Crystals that contain thorium compared by shear modulus and volume per atom

The table below lists the shear modulus and volume per atom of 12 crystals that contain thorium, calculated with PET-MAD-S 1.6 in UPET.

| crystal | structure | shear modulus (GPa) | volume per atom (Å³) |
|---|---|---|---|
| ThTiB4 | Cmmm | 160.9 | 11.225 |
| ThLaW2B8 | Amm2 | 175.4 | 11.289 |
| ThLaRu6B4 | P6/mmm | 111.3 | 13.551 |
| Th3AlGa2Rh3 | Amm2 | 39.0 | 20.402 |
| Th2BrN2Cl | P4mm | 40.4 | 20.611 |
| ThAs | CsCl type | 14.5 | 24.076 |
| ThPd | Pnma | 18.4 | 24.151 |
| ThSc3 | Cu3Au type | 20.6 | 26.695 |
| Th3Al2 | P4/mbm | 21.1 | 27.670 |
| ThBi | CsCl type | 13.9 | 30.649 |
| Th3Y | Cu3Au type | 23.4 | 31.790 |
| ThY3 | Cu3Au type | 18.6 | 32.484 |

- Of the crystals in the table, ThLaW2B8 has the highest shear modulus, 175.4 GPa, and ThBi the lowest, 13.9 GPa.
- In most cases, a crystal with a larger volume per atom has a lower shear modulus, though this should be read as a tendency rather than a strict rule.
- The tendency does not hold for Th3Y and ThAs. With a larger volume per atom (31.790 Å³ against 24.076 Å³), Th3Y still has a higher shear modulus (23.4 GPa against 14.5 GPa).
- The 3 crystals that contain boron have a mean shear modulus of 149.2 GPa, while the remaining ones average 23.3 GPa.